### Calculated values of Debye temperature, density and Young's modulus across crystals of three elements

The table lists the Debye temperature, density and Young's modulus of 9 crystals of three elements. We calculate all values with PET-MAD-S 1.6 in UPET.

```
crystal   structure  elastic Debye temperature (K)  density (g/cm³)  Young's modulus (GPa)
ZrAlN2         R-3m                         755.98            5.911                    364
ScInN2         Pmmn                         612.33            6.535                    292
Zr4Hf3N7       C2/m                         527.97            9.919                    330
CaZnCu4        Cmmm                         336.14            6.583                    107
SrCdF4       P4/nmm                         304.01            5.273                     70
Ti4GeC3       P-43m                         302.08            4.089                     57
ZrPtGe2      Pmn2_1                         233.75            9.959                     91
InCuTe2        R-3m                         185.25            7.263                     51
Ba2Se3S          P1                         170.50            4.598                     33
```

- A higher Debye temperature mostly goes with a higher Young's modulus in this set.
- Compared with Zr4Hf3N7, ScInN2 has a higher Debye temperature (612.33 K against 527.97 K), yet a lower Young's modulus (292 GPa against 330 GPa), contrary to the trend.
- ZrAlN2 has the highest Young's modulus in the table (364 GPa), and Ba2Se3S has the lowest Young's modulus (33 GPa).